Here we look at 14 crystals of space group Pm that contain nitrogen. Their shear modulus, formation energy and transverse speed of sound were calculated in MACE with MACE-MPA-0, and the table below shows the results.

```
crystal      shear modulus (GPa)  formation energy (eV/atom)  transverse speed of sound (km/s)
Li10PNCl4                     18                      -1.182                               3.3
GeSn2N4                       36                       0.172                               2.5
Hf2GeN4                       37                      -1.024                               2.2
Hf3Ge3N8                      38                      -0.747                               2.3
AlGa3P2N2                     44                      -0.414                               3.2
Ta2NbCN2                      83                      -0.716                               2.7
YScAlN3                       87                      -1.463                               4.3
Ti2Nb2CN                      90                      -0.876                               3.7
Hf3Nb2Cr3N8                   90                      -1.059                               3.0
Zr3Nb2Cr3N8                   95                      -1.006                               3.6
Ta3Nb3CN5                     95                      -0.858                               3.0
ZrTiMoN3                     101                      -1.244                               3.8
YSc4In3N8                    108                      -1.063                               4.2
YSc4InN6                     129                      -1.526                               4.9
```

As a rule, though not without exceptions, the crystals whose transverse speed of sound is higher are also those whose shear modulus is higher. Contrary to this tendency, Li10PNCl4 has a higher transverse speed of sound than Ta2NbCN2 (3.3 km/s against 2.7 km/s), while its shear modulus is lower (18 GPa against 83 GPa). A further exception is YScAlN3. Its transverse speed of sound of 4.3 km/s is higher than that of Zr3Nb2Cr3N8, which has 3.6 km/s, but its shear modulus is lower, at 87 GPa compared with 95 GPa. Keep in mind that these calculations say nothing about whether every crystal here can be made, and some are known only on paper.